**Calculated band gaps for crystals that contain cadmium**

Calculations with G0W0@PBEsol in VASP gave the band gaps of the 10 crystals that contain cadmium listed here. The geometries used here came from an earlier relaxation with PBEsol. Mean atomic masses were taken from the composition given by each formula and were not part of the calculated results.

```json
[
  {"crystal": "MgCd2F6", "structure": "P-3m1", "band gap (eV)": 6.27, "mean atomic mass (u)": 40.35},
  {"crystal": "MgZn2CdO4", "structure": "P3m1", "band gap (eV)": 1.26, "mean atomic mass (u)": 41.43},
  {"crystal": "MgZnCdO3", "structure": "P-3m1", "band gap (eV)": 2.26, "mean atomic mass (u)": 41.68},
  {"crystal": "Zn3CdO4", "structure": "P-43m", "band gap (eV)": 1.11, "mean atomic mass (u)": 46.57},
  {"crystal": "CdZnS2", "structure": "R3m", "band gap (eV)": 2.35, "mean atomic mass (u)": 60.48},
  {"crystal": "Zn2Cd2SeS3", "structure": "P3m1", "band gap (eV)": 2.10, "mean atomic mass (u)": 66.34},
  {"crystal": "Cs2CdPbF6", "structure": "Fm-3m", "band gap (eV)": 6.04, "mean atomic mass (u)": 69.94},
  {"crystal": "CdS", "structure": "zinc blende", "band gap (eV)": 1.88, "mean atomic mass (u)": 72.23},
  {"crystal": "MgCdHgSe3", "structure": "P3m1", "band gap (eV)": 0.76, "mean atomic mass (u)": 95.70},
  {"crystal": "MgCdTe2", "structure": "P-4m2", "band gap (eV)": 2.37, "mean atomic mass (u)": 97.98}
]
```

The band gap ranged from 0.76 eV for MgCdHgSe3 to 6.27 eV for MgCd2F6. The mean atomic mass and the band gap showed no evident connection among these crystals.